Calculations with PBEsol in Quantum ESPRESSO yield the minimum direct gaps of the 18 crystals that contain germanium in the table. Before these calculations, the structures were relaxed with rev-vdW-DF2. The mean atomic mass comes from the formula, not from the calculations.

| crystal | structure | mean atomic mass (u) | minimum direct gap (eV) |
|---|---|---|---|
| GeBi2Te4 | R-3m | 143 | 0.5 |
| Sc2Ge2S5 | P-3m1 | 44 | 0.9 |
| GeSnO2 | Pma2 | 56 | 2.1 |
| GeSn7O8 | Cm | 64 | 1.5 |
| GeSb2Te2Se2 | R3m | 104 | 0.3 |
| GaGe2SbS5 | P3m1 | 55 | 0.5 |
| Ge5O6 | P2_1/c | 42 | 2.1 |
| Ti2GePbO6 | P4mm | 47 | 2.5 |
| GeS | Pnma | 52 | 1.1 |
| GeSe | R3m | 76 | 0.4 |
| GeSnO2 | P4/nmm | 56 | 0.8 |
| Sc2Ge2Se5 | P-3m1 | 70 | 0.7 |
| Sc2Ge2O5 | P-3m1 | 35 | 0.9 |
| GeSn3O4 | Cm | 62 | 1.6 |
| WSiGe2O8 | P3 | 40 | 3.1 |
| GeSn3S4 | Cm | 70 | 0.9 |
| ScGe2SbSe5 | P3m1 | 79 | 0.6 |
| ScGe2SbTe5 | P3m1 | 106 | 0.4 |

Where the minimum direct gap is larger, the mean atomic mass is mostly lower. An exception is GeSnO2 (Pma2): its minimum direct gap is larger than that of Sc2Ge2O5 (2.1 eV against 0.9 eV), yet its mean atomic mass is higher (56 u against 35 u). In the table, the largest minimum direct gap belongs to WSiGe2O8 (3.1 eV) and the smallest minimum direct gap to GeSb2Te2Se2 (0.3 eV). A mean minimum direct gap of 1.8 eV holds for the 8 crystals that contain oxygen, and one of 0.6 eV for the others.